For 12 crystals that contain copper the formation energy, density and density of states near the Fermi level were computed with r2SCAN, using GPAW, and the results are listed below. The mean atomic mass in the table is not a calculated result. It follows directly from the formula.

```
crystal            mean atomic mass (u)  formation energy (eV/atom)  density (g/cm³)  DOS within 0.2 eV of the Fermi level (states/eV per atom)
Ti2Cu3Ag (P3m1)                    65.7                      0.1445             7.58                                                       0.83
AlCoCuW (P4mm)                     83.3                      0.0964            10.89                                                       0.50
CsCu4Se3 (P4/mmm)                  78.0                     -0.4643             6.09                                                       0.45
Al6Cu2Ir (P2/m)                    53.5                     -0.2876             5.40                                                       0.31
Al4CuPt (Cmmm)                     61.1                     -0.3628             6.03                                                       0.31
InCuAg2 (Pmn2_1)                   98.5                      0.0054             9.67                                                       0.31
Al4CoCu (C2/m)                     38.4                     -0.1910             4.77                                                       0.30
InCu2 (P-3m1)                      80.6                      0.2244             8.57                                                       0.30
LaCu3Pt2 (P6/mmm)                 120.0                     -0.5694            11.75                                                       0.27
GaCu6Sb (Pmm2)                     71.6                     -0.0004             8.88                                                       0.26
Cu3Ag3Sn2 (P-6m2)                  94.0                      0.1067             9.38                                                       0.25
GaCuTe2 (I4/mcm)                   97.1                      0.1161             6.53                                                       0.18
```

- If you compare mean atomic masses and densities, the crystals with the higher mean atomic masses mostly also have the higher densities.
- An example that does not fit is GaCuTe2 against GaCu6Sb: 97.1 u against 71.6 u in mean atomic mass, but 6.53 g/cm³ against 8.88 g/cm³ in density, so the density of GaCuTe2 is lower.
- Although GaCuTe2 has the heavier atoms, it is less dense than GaCu6Sb. This comes down to volume. Each atom in GaCuTe2 occupies 24.7 Å³, compared with 13.4 Å³ in GaCu6Sb, and the larger volume more than offsets the higher mass.
- InCuAg2 and GaCuTe2 have nearly the same mean atomic mass (98.5 u and 97.1 u), but their densities differ clearly, at 9.67 g/cm³ and 6.53 g/cm³.
- The highest density in the table belongs to LaCu3Pt2 (11.75 g/cm³), and the lowest to Al4CoCu (4.77 g/cm³).